The volume per atom, minimum optical phonon frequency, formation energy and maximum zone-centre phonon frequency without LO shift given here for 16 crystals of space group P-4m2 come from MACE-MPA-0 calculations in MACE 0.3.16.

```
crystal      volume per atom (Å³)  min. optical phonon at Γ (cm⁻¹)  formation energy (eV/atom)  max. phonon at Γ, no LO shift (cm⁻¹)
Zr2NbSiO8                    10.9                             -179                       -2.83                                712.96
ScSbO4                       11.0                             -121                       -2.29                                634.22
Zr2TaNbO8                    11.2                             -101                       -2.99                                581.79
NbGe3O8                      10.5                              -56                       -1.82                                677.70
HfTiSe4                      22.8                              -54                       -0.86                                216.64
Al2Ni2CuIr                   15.5                              -52                       -0.13                                366.24
Zr2FeBiTe2                   23.0                              -40                       -0.44                                161.52
ZrHf2NbO8                    11.3                              -36                       -3.34                                656.19
HgPbS2                       31.6                               21                       -0.21                                216.80
Mg2Co3Pd3C2                  12.3                               24                       -0.06                                481.67
AlInSbN                      20.7                               33                       -0.13                                495.20
Cd2TeSe                      33.3                               36                       -0.55                                147.81
NbIr2Mo5                     15.6                               57                       -0.17                                213.38
V3Ga2Fe3C2                   11.5                               72                       -0.20                                640.85
Al3BP2N2                     13.1                              157                       -0.79                                621.33
GeSiC2                       11.4                              256                        0.06                                732.60
```

Where the volume per atom is larger, the maximum zone-centre phonon frequency without LO shift is mostly lower. Against this, V3Ga2Fe3C2 has a larger volume per atom than Zr2TaNbO8 (11.5 Å³ against 11.2 Å³) but a higher maximum zone-centre phonon frequency without LO shift (640.85 cm⁻¹ against 581.79 cm⁻¹).

Crystals that contain oxygen (5 in the table) average 11.0 Å³ in volume per atom, the remaining ones 19.2 Å³. Cd2TeSe has the largest volume per atom in the table (33.3 Å³), NbGe3O8 the smallest volume per atom (10.5 Å³). Phonon frequencies listed as negative are imaginary. A structure with such a mode is not stable in the form given.